Table of bulk modulus, volume per atom and Young's modulus for crystals of 5 elements

The table lists the bulk modulus, volume per atom and Young's modulus of 12 crystals of 5 elements, calculated with MACE-MPA-0+D3(BJ) in MACE.

```
crystal,bulk modulus (GPa),volume per atom (Å³),Young's modulus (GPa)
MgAlGa3CdO8 (R3m),166.9,10.866,173.3
Zn2AlGa2InO8 (C2/m),169.9,10.952,193.0
Mg2Zn4Ga3InO12 (Pm),145.2,11.788,110.9
LiScNbAlO6 (Pm),100.0,12.345,127.4
Y2ScCu2AgO6 (C2),113.2,15.007,90.9
ZrHf2TiBr4N4 (Fmm2),44.1,20.229,73.2
W3MoTe3SeS4 (Pm),60.2,20.376,90.8
AlInBAs2P (C222_1),77.3,20.574,80.8
Zn2CdHgSeS3 (Pm),60.9,23.205,52.7
Bi2Sb2TeSe2S3 (Pm),36.6,26.977,43.0
AlGaIn2Sb3As (Pm),52.0,30.036,55.7
GaIn3Te2SeS (P3m1),24.8,30.391,29.8
```

On the whole, the volume per atom fell as the Young's modulus rose, though not in every case. Zn2AlGa2InO8 and MgAlGa3CdO8 went against this. Zn2AlGa2InO8 had the higher Young's modulus, 193.0 GPa against 173.3 GPa, but its volume per atom, 10.952 Å³, was larger than the 10.866 Å³ of MgAlGa3CdO8. Averaged over the 5 crystals that contain oxygen, the volume per atom was 12.192 Å³, compared with 24.541 Å³ for the others. The volume per atom ranged from 10.866 Å³ for MgAlGa3CdO8 to 30.391 Å³ for GaIn3Te2SeS.